## Films with (001) faces that contain antimony: computed electron affinity and surface energy

For 9 films with (001) faces that contain antimony, electron affinity and surface energy were calculated with PBEsol in Quantum ESPRESSO. The table sums up what came out.

```
crystal      crystal structure    film  electron affinity (eV)  surface energy (J/m²)
Sb3N5(001)                Cmcm  15.6 Å                   5.510                    1.6
Sb2O3(001)                Pccn   5.4 Å                   5.422                    0.7
PdSbSe(001)              P2_13   6.3 Å                   4.736                    0.6
RuSbTe(001)             P2_1/c   6.1 Å                   4.669                    0.9
CoSbS(001)                Pbca  11.5 Å                   4.645                    0.9
PtSb2(001)                Pa-3  12.9 Å                   4.547                    0.9
CdSb(001)                 Pbca  17.1 Å                   4.043                    0.3
KSbF6(001)               Fm-3m   4.5 Å                   3.908                    0.1
KSbO2(001)                C2/c   4.6 Å                   2.282                    0.3
```

In most cases a higher surface energy goes along with a larger electron affinity. Compare PtSb2(001) with PdSbSe(001): PtSb2(001) has the higher surface energy, 0.9 J/m² against 0.6 J/m², and still its electron affinity is smaller, 4.547 eV against 4.736 eV.

Another exception is RuSbTe(001) compared with Sb2O3(001). RuSbTe(001) has the higher surface energy (0.9 J/m² against 0.7 J/m²), yet its electron affinity of 4.669 eV is smaller than the 5.422 eV of Sb2O3(001). Sb3N5(001) comes out on top for electron affinity with 5.510 eV, while KSbO2(001) sits at the bottom with 2.282 eV.